### Crystals of three elements compared by mean nearest-neighbour distance and formation energy

We calculated the mean nearest-neighbour distance and formation energy for 13 crystals of three elements with rVV10 in the unnamed code, and the results are listed below. The mean atomic mass is worked out from the formula, not from the calculations.

| crystal | structure | mean nearest-neighbour distance (Å) | mean atomic mass (u) | formation energy (eV/atom) |
|---|---|---|---|---|
| Zr2Se3S | P-3m1 | 2.698 | 75.2 | -1.248 |
| MoTeO6 | Pm | 1.846 | 39.9 | -1.321 |
| InAuS | Pma2 | 2.439 | 114.6 | -0.141 |
| NbSn2S6 | P-3m1 | 2.580 | 58.1 | -0.677 |
| VNi3Te8 | C2/m | 2.633 | 104.0 | -0.165 |
| MgSiTe3 | R3m | 2.826 | 87.0 | -0.152 |
| ZnWO4 | I4_1/a | 1.863 | 52.2 | -2.009 |
| CdPbO2 | P4mm | 2.311 | 87.9 | -1.023 |
| Nb2S3O | Pm | 2.293 | 49.7 | -1.463 |
| ZnGeO2 | Pmma | 2.047 | 42.5 | -1.137 |
| Mo4TeS7 | P3m1 | 2.467 | 61.3 | -0.838 |
| H3CBr | P2_1/c | 1.270 | 19.0 | -0.268 |
| WMoTe4 | C2/m | 2.766 | 131.7 | -0.078 |

As a general tendency, the mean atomic mass is higher where the mean nearest-neighbour distance is larger. Here is one case that does not fit: the mean nearest-neighbour distance is 2.698 Å for Zr2Se3S and 2.439 Å for InAuS, while the mean atomic mass is 75.2 u for Zr2Se3S and 114.6 u for InAuS, so Zr2Se3S has the lower mean atomic mass of the two.

InAuS and Mo4TeS7 have nearly the same mean nearest-neighbour distance (2.439 Å and 2.467 Å), but clearly different values of the mean atomic mass: 114.6 u and 61.3 u. Of all the crystals in the table, MgSiTe3 has the largest mean nearest-neighbour distance, 2.826 Å, and H3CBr has the smallest, 1.270 Å.